Change in volume per atom and distance to the site's neighbours across point defects in crystals that contain germanium, as calculated

UPET 0.3.1 calculations at the PET-OMAD-S level supplied the change in volume per atom and distance to the site's neighbours of the 13 point defects in crystals that contain germanium collected here.

<table>
<tr><th>crystal</th><th>crystal structure</th><th>defect</th><th>change in volume (%)</th><th>mean distance to neighbours (Å)</th></tr>
<tr><td>SiGe7</td><td>P3m1</td><td>Bi-doped, cell of 32 atoms</td><td>3.05</td><td>2.7014</td></tr>
<tr><td>Si3Ge5</td><td>P3m1</td><td>8.33% Sb</td><td>2.16</td><td>2.6195</td></tr>
<tr><td>SiGe3</td><td>R3m</td><td>Sb-doped, cell of 28 atoms</td><td>2.03</td><td>2.6061</td></tr>
<tr><td>Si3GeSnC3</td><td>Pm</td><td>16.7% B</td><td>1.85</td><td>1.9975</td></tr>
<tr><td>TiSiGe</td><td>F222</td><td>25% Nb</td><td>0.85</td><td>2.7336</td></tr>
<tr><td>Si2GeC</td><td>P-4m2</td><td>12.5% B</td><td>0.78</td><td>2.0366</td></tr>
<tr><td>TaMoSi3Ge</td><td>P4mm</td><td>8.33% Zn</td><td>0.58</td><td>2.6606</td></tr>
<tr><td>Si5Ge4C</td><td>I-4m2</td><td>10% Ga</td><td>0.54</td><td>2.3938</td></tr>
<tr><td>GeSnO4</td><td>Cmmm</td><td>Al-doped, cell of 24 atoms</td><td>-0.08</td><td>1.9368</td></tr>
<tr><td>WGe2</td><td>I4/mmm</td><td>Al-doped, cell of 27 atoms</td><td>-0.09</td><td>2.7100</td></tr>
<tr><td>GeSn</td><td>Fmmm</td><td>4.17% Zn, +3% biaxial strain in the (001) plane</td><td>-0.23</td><td>2.8386</td></tr>
<tr><td>ZnGeSeC</td><td>R3m</td><td>Cl-doped, cell of 28 atoms</td><td>-0.24</td><td>2.4699</td></tr>
<tr><td>Ge3C</td><td>R3m</td><td>2.78% P</td><td>-0.32</td><td>1.9134</td></tr>
</table>

Set against each other, the changes in volume per atom and distances to the site's neighbours of these crystals scatter without a clear pattern. Of all the crystals listed, GeSn with 4.17% Zn has the largest distance to the site's neighbours (2.8386 Å) and Ge3C with 2.78% P the smallest distance to the site's neighbours (1.9134 Å). A mean distance to the site's neighbours of 2.1622 Å for the 5 crystals that contain carbon stands against 2.6008 Å for all the others.